Crystals that contain tantalum, calculated shear modulus, transverse speed of sound and maximum zone-centre phonon frequency without LO shift

For 9 crystals that contain tantalum, shear modulus, transverse speed of sound and maximum zone-centre phonon frequency without LO shift were calculated with PBEsol using the unnamed code. The results are listed below. Mean atomic mass comes directly from the chemical formula, not from the calculations.

| crystal | shear modulus (GPa) | transverse speed of sound (km/s) | mean atomic mass (u) | max. phonon at Γ, no LO shift (cm⁻¹) |
|---|---|---|---|---|
| Y2TaAs3O (Immm) | 40.5 | 2.43 | 85.65 | 535.5 |
| TaMoC2 (R3m) | 49.3 | 2.27 | 75.23 | 644.5 |
| TaNiSi (half-Heusler) | 79.3 | 2.81 | 89.24 | 309.5 |
| MgTa2SiO8 (P2) | 95.3 | 3.59 | 45.19 | 854.5 |
| TaW2Ge6 (C222) | 116.3 | 3.12 | 109.38 | 260.0 |
| TiTa3N2 (P3m1) | 124.7 | 3.07 | 103.12 | 600.7 |
| Ta2WN3 (P-62m) | 143.3 | 3.12 | 97.96 | 675.0 |
| Ta2WCN2 (Pm) | 184.3 | 3.56 | 97.63 | 764.0 |
| TaVB4 (Pmma) | 229.9 | 5.04 | 45.86 | 949.2 |

At the top of the maximum zone-centre phonon frequency without LO shift range is TaVB4 with 949.2 cm⁻¹. At the bottom is TaW2Ge6 with 260.0 cm⁻¹. Transverse speed of sound and maximum zone-centre phonon frequency without LO shift tend to rise together: where transverse speed of sound is higher, maximum zone-centre phonon frequency without LO shift is usually higher.

The tendency does not hold for TaW2Ge6 and TaMoC2. With transverse speed of sound values of 3.12 km/s and 2.27 km/s, the maximum zone-centre phonon frequency without LO shift of TaW2Ge6 is lower: 260.0 cm⁻¹ against 644.5 cm⁻¹. TaW2Ge6 and TiTa3N2 have nearly the same transverse speed of sound, 3.12 km/s and 3.07 km/s, but clearly different maximum zone-centre phonon frequency without LO shift: 260.0 cm⁻¹ against 600.7 cm⁻¹.